### A comparison of bulk modulus and elastic constant C13 across crystals that contain silicon

The table below collects the bulk modulus and elastic constant C13 of 8 crystals that contain silicon, all of which were calculated with PET-OMAD-S in UPET 0.3.1.

| crystal | bulk modulus (GPa) | C13 (GPa) |
|---|---|---|
| SiC3 (P-4m2) | 271 | 132.39 |
| Si2Ge3SnN8 (R-3m) | 240 | 99.14 |
| Si3N4 (P6_3/m) | 236 | 116.71 |
| HfSiO4 (I4_1/amd) | 222 | 147.35 |
| HfSiO (P4/nmm) | 183 | 83.41 |
| ZnSiP2 (I-42d) | 90 | 66.42 |
| Si5Ge6Sn (P-4m2) | 70 | 50.97 |
| LaMg3Si2 (P6/mmm) | 55 | 35.98 |

Within this set, SiC3 has the highest bulk modulus, at 271 GPa, whereas LaMg3Si2 has the lowest bulk modulus, at 55 GPa. On the whole, crystals with a higher bulk modulus also tend to have a higher elastic constant C13, although the tendency is not without exceptions. The comparison between Si2Ge3SnN8 and HfSiO4 does not fit this picture. The bulk modulus of Si2Ge3SnN8 is 240 GPa, higher than the 222 GPa of HfSiO4, but the elastic constant C13 of Si2Ge3SnN8 is lower, at 99.14 GPa compared with 147.35 GPa.